The values in this table come from RPBE calculations in SIESTA and cover the work function and density of states near the Fermi level of 7 films that contain rhodium. A relaxation with PBEsol precedes these calculations and supplies the crystal structures.

```
crystal       crystal structure                     film  work function (eV)  DOS within 0.2 eV of the Fermi level (states/eV per atom)
Al2CuRh(110)             P4/mmm                    4.2 Å                4.49                                                       0.55
FeRh(110)             CsCl type                   10.5 Å                4.46                                                       0.79
RhPb2(101)               I4/mcm                    4.4 Å                3.71                                                       0.81
AlFe2Rh(110)                  –   8 Å, Rh at the surface                4.14                                                       0.98
Co4Rh(110)                 I4/m                   11.9 Å                3.76                                                       1.20
PtRh4(311)                    –  11 Å, Pt at the surface                5.04                                                       1.37
Rh4Ru(311)                    –  11 Å, Ru at the surface                4.29                                                       1.56
```

We find no clear link between the work function and the density of states near the Fermi level in this set. Of all entries, PtRh4(311) reaches the largest work function (5.04 eV), while RhPb2(101) shows the smallest (3.71 eV).